### Calculated minimum direct gap and ionisation energy of films with (100) faces that contain tellurium

Below are 9 films with (100) faces that contain tellurium. The minimum direct gap and ionisation energy in the table come from LDA calculations run in SIESTA. The crystal structures were relaxed with PBEsol beforehand, and these calculations use those geometries.

```
crystal             crystal structure                     film  minimum direct gap (eV)  ionisation energy (eV)
TeSe5(100)                         C2                   21.1 Å                     0.54                    5.65
Zn3Hg2Te5(100)                  I-4m2                    6.6 Å                     1.32                    5.07
YAgTe2(100)                   P-42_1m                   13.8 Å                     0.82                    5.42
Na2CdSnTe4(100)                 I-42m                    8.2 Å                     1.00                    5.61
CdCu2SiTe4(100)                 I-42m                   12.2 Å                     0.69                    5.26
Mg5Zn10Te9Se6(100)                  –  11 Å, Se at the surface                     1.65                    5.57
Mg5TeS4(100)                    I-4m2                    4.1 Å                     1.32                    4.57
MgZn2Te3(100)                       –  11 Å, Te at the surface                     2.08                    5.50
Ag2SnTe3(100)                    Imm2                    4.6 Å                     0.66                    4.90
```

In this table the minimum direct gap and the ionisation energy show no clear relation.